We calculated the net spin moments per atom of 8 crystals that contain tellurium with HSE06, using VASP 6.6.1, and collected the results in this table. All geometries were relaxed with r2SCAN+rVV10 first, and the values here were calculated on those. Unlike the other columns, the mean atomic mass is simply worked out from each formula.

```
crystal    structure  net moment per atom (μB)  mean atomic mass (u)
ReTe2Cl12        P-1                       0.2                 57.79
MnTeS          P-6m2                       1.0                 71.53
Cr2TeI2O        Pmm2                       1.0                 83.57
Ga2Fe2Te5      P-3m1                       0.9                 98.79
VTe2        P6_3/mmc                       0.3                102.05
VTe2          P6_3mc                       0.5                102.05
MnTe2         P6_3mc                       1.1                103.38
ReWTe4         P-3m1                       0.2                146.74
```

Sorting by net spin moment per atom doesn't bring the mean atomic mass into any clear order here.